Memo on mean nearest-neighbour distance and work function of films with (11-20) faces

Below are the mean nearest-neighbour distance and work function for 9 films with (11-20) faces. All values come from r2SCAN+D3(BJ) calculations that I ran in the unnamed code.

```
crystal         crystal structure   film  mean nearest-neighbour distance (Å)  work function (eV)
Sr2N(11-20)                  R-3m  3.8 Å                                 2.35                1.83
TiV2C2(11-20)                R-3m  5.9 Å                                 1.95                3.56
HfP(11-20)               P6_3/mmc  9.1 Å                                 2.51                3.92
ScInN2(11-20)                R-3m  4.9 Å                                 2.18                3.92
NbN(11-20)              NiAs type  4.5 Å                                 2.03                3.99
Ag(11-20)                P6_3/mmc  5.7 Å                                 2.81                4.12
MoSi2(11-20)               P6_222  6.1 Å                                 2.50                4.25
VSi2(11-20)                P6_222  9.8 Å                                 2.44                4.32
CaRu2O6(11-20)              P-31m  7.8 Å                                 1.90                5.13
```

I find the largest work function for CaRu2O6(11-20), 5.13 eV, and the smallest work function for Sr2N(11-20), 1.83 eV. There is no consistent pattern linking mean nearest-neighbour distance to work function among these entries. Mean work function: 3.25 eV for the 3 crystals that contain nitrogen, 4.22 eV for the others.